Below are minimum direct gap, effective electron mass, formation energy and volume per atom for 6 crystals that contain copper. All values come from PBE calculations run in Quantum ESPRESSO.

```
crystal         structure  minimum direct gap (eV)  electron mass (mₑ)  formation energy (eV/atom)  volume per atom (Å³)
Cu2GeO2              C2/c                     1.44               0.524                      -0.671                 13.33
LiCuCl2            P4/mmm                     1.75               0.299                      -1.041                 16.95
MgCu2O4            I4_1/a                     0.73               2.417                      -1.098                  9.97
Al2GaIn3Cu6O12      P-31m                     0.62               0.504                      -1.379                 12.36
CuBiF4               R-3m                     0.80               0.922                      -1.777                 14.81
LaScCu2O4            C2/m                     2.38               0.700                      -2.286                 15.64
```

LiCuCl2 and MgCu2O4 mark the two ends of the range in volume per atom, with 16.95 Å³ and 9.97 Å³. A larger minimum direct gap tends to come with a larger volume per atom. The trend does not always hold. Cu2GeO2 has a larger minimum direct gap than CuBiF4 (1.44 eV against 0.80 eV), yet its volume per atom is smaller: 13.33 Å³ compared with 14.81 Å³. With PBE, calculated volumes typically come out slightly large, and the densities correspondingly slightly low.